**Point defects in crystals that contain selenium: maximum shift of a host atom and gap between filled and empty levels**

The maximum shift of a host atom and gap between filled and empty levels shown here were calculated for 15 point defects in crystals that contain selenium with GPAW at the PBEsol level.

| crystal | crystal structure | defect | max. shift of a host atom (Å) | gap between filled and empty levels (eV) |
|---|---|---|---|---|
| Ge3TeSeS | P3m1 | Ge-on-S antisite, cell of 24 atoms | 0.084 | 0.00 |
| Ge2SeS | Cm | S-on-Se antisite, cell of 36 atoms | 0.098 | 0.26 |
| Mo4Se7S | – | Se vacancy (site 1 of 3), sheet, cell of 35 atoms | 0.102 | 1.09 |
| GeSn2Te2Se | P3m1 | Ge-on-Se antisite, cell of 24 atoms | 0.161 | 0.00 |
| Cd4Hg2SeS5 | P3m1 | Ne interstitial, cell of 37 atoms | 0.179 | 0.02 |
| CdPbTeSe | R3m | Li interstitial, cell of 29 atoms | 0.192 | 0.00 |
| Bi3SbSe6 | – | Se vacancy (site 3 of 6), sheet, cell of 19 atoms | 0.262 | 0.18 |
| Al2Se3 | R3 | Se vacancy (site 3 of 4), cell of 39 atoms | 0.298 | 0.75 |
| Se | P3_221 | H interstitial, cell of 28 atoms | 0.321 | 0.00 |
| SnPb2Se3 | P2/m | H interstitial, cell of 25 atoms | 0.322 | 0.00 |
| Ga4TeSeS2 | – | Ga-on-Te antisite, sheet, cell of 32 atoms | 0.533 | 0.00 |
| Al2GaInSe6 | R3 | In interstitial, cell of 31 atoms | 0.534 | 0.00 |
| BeSe | zinc blende | Se interstitial, cell of 55 atoms | 1.153 | 1.74 |
| ZnCdSeS | P3m1 | H interstitial, cell of 37 atoms | 1.239 | 0.00 |
| Sn2SeS3 | Imm2 | Sn vacancy (next to 5 S and 1 Se), cell of 23 atoms | 2.241 | 0.04 |

The Sn vacancy in Sn2SeS3 has the largest maximum shift of a host atom in the table (2.241 Å), and the Ge-on-S antisite in Ge3TeSeS has the smallest maximum shift of a host atom (0.084 Å). No consistent trend connects the maximum shifts of a host atom to the gaps between filled and empty levels in this set.